The table below lists the band gap and Young's modulus of 13 crystals that contain silicon, all calculated with PBEsol in the unnamed code.

```
crystal      structure  band gap (eV)  Young's modulus (GPa)
Ir4SiGe3            R3          0.000                 179.78
Si5GeSnC5           Pm          0.000                 258.63
WSi3O8            Immm          0.000                 425.58
Ru2SiGe           P2_1          0.153                 258.69
Co4SiGe3            Cm          0.000                 248.25
Ca2SiGeN4          I-4          3.664                 168.39
SiC        zinc blende          1.243                 437.49
Nb2CuSi2          Immm          0.000                 278.29
SnSiO4            Pnc2          2.443                 229.41
SiGeSnN4            Cm          1.105                 382.26
Si4GeC5          I-4m2          1.273                 419.12
Si7C                Pm          0.000                 161.24
TiSiS4        I4_1/amd          0.826                 118.34
```

In this table, the band gap and the Young's modulus show no clear relation to each other. Keep in mind that these calculations say nothing about whether every one of these crystals can actually be made. Some exist only on paper.